Crystals that contain hafnium compared by band gaps

The table lists the band gaps of 12 crystals that contain hafnium, calculated with LDA in VASP. Before these calculations, the crystal structures were relaxed with r2SCAN+D3(BJ). The mean atomic mass in the table follows from the formula rather than from the calculations.

\begin{tabular}{lrrr}
\hline
crystal & structure & mean atomic mass (u) & band gap (eV) \\
\hline
Zr2Hf3S10 & C2/m & 69.2 & 0.788 \\
Hf2SnS6 & C2/m & 74.2 & 0.582 \\
Hf3TiS8 & P2/m & 70.0 & 0.457 \\
HfTiS6 & Pm & 52.3 & 0.450 \\
ZrHf2TiS8 & P2/m & 62.7 & 0.420 \\
Hf2TiS6 & C2/m & 66.4 & 0.350 \\
Hf4TiSnS12 & P-1 & 70.3 & 0.164 \\
ZrHf2TaSe8 & P2/m & 105.1 & 0.000 \\
HfTiSe4 & C2/m & 90.4 & 0.000 \\
Hf2TiTe2Se4 & P3m1 & 108.4 & 0.000 \\
Hf3Te2 & I4/mmm & 158.1 & 0.000 \\
HfCl3 & P6\_3/mcm & 71.2 & 0.000 \\
\hline
\end{tabular}

Hf3TiS8 and HfCl3 have nearly the same mean atomic mass (70.0 u and 71.2 u) but clearly different band gaps (0.457 eV and 0.000 eV). When we move to crystals whose mean atomic mass is higher, the band gap mostly becomes smaller. Hf2SnS6 runs against this tendency: its mean atomic mass is higher than that of Hf2TiS6 (74.2 u against 66.4 u), yet its band gap is larger (0.582 eV against 0.350 eV). The mean band gap is 0.459 eV among the 7 crystals that contain sulfur, compared with 0.000 eV among the others.

Compared with measurements, band gaps from LDA usually come out smaller.